Calculated values of distance to the site's neighbours, change in volume per atom and substitution energy across chromium-doped crystals

We report the distance to the site's neighbours, change in volume per atom and substitution energy of 9 chromium-doped crystals. Every value results from a calculation with SevenNet-0 in SevenNet.

| crystal | crystal structure | defect | mean distance to neighbours (Å) | change in volume (%) | substitution energy (eV) |
|---|---|---|---|---|---|
| SnSeS | Imma | Cr-doped, cell of 24 atoms | 2.47 | -2.404 | -0.7 |
| Cu2ZnSnS4 | I-4 | Cr-doped, cell of 32 atoms | 2.27 | -2.098 | -0.2 |
| Ta | bcc | Cr-doped, cell of 32 atoms | 2.76 | -1.016 | 0.3 |
| Nb3Sn | Pm-3n | Cr-doped, cell of 32 atoms | 3.07 | -0.666 | 0.6 |
| InMo3Se3 | P6_3/m | Cr-doped, cell of 28 atoms | 2.64 | -0.635 | 0.5 |
| Sc2MnSe4 | I4_1/amd | Cr-doped, cell of 28 atoms | 2.53 | -0.015 | 0.7 |
| LaFeSi | P4/nmm | Cr-doped, cell of 24 atoms | 2.39 | 0.270 | 0.7 |
| NiSi2 | fluorite | Cr-doped, cell of 48 atoms | 2.37 | 0.333 | 0.7 |
| BaAl9Fe2 | P6/mmm | Cr-doped, cell of 24 atoms | 2.51 | 1.455 | 1.3 |

A larger change in volume per atom mostly goes with a higher substitution energy in this set. The trend does not hold for Cr-doped InMo3Se3 and Cr-doped Nb3Sn. Although the change in volume per atom of Cr-doped InMo3Se3 is larger (-0.635 % against -0.666 %), its substitution energy is lower (0.5 eV against 0.6 eV). For the 3 entries that contain tin, the average change in volume per atom comes to -1.723 %, while the remaining entries average 0.065 %. Cr-doped BaAl9Fe2 has the largest change in volume per atom in the table (1.455 %), and Cr-doped SnSeS has the smallest change in volume per atom (-2.404 %). The defects here are neutral. Their energies assume that atoms are exchanged with the pure elements.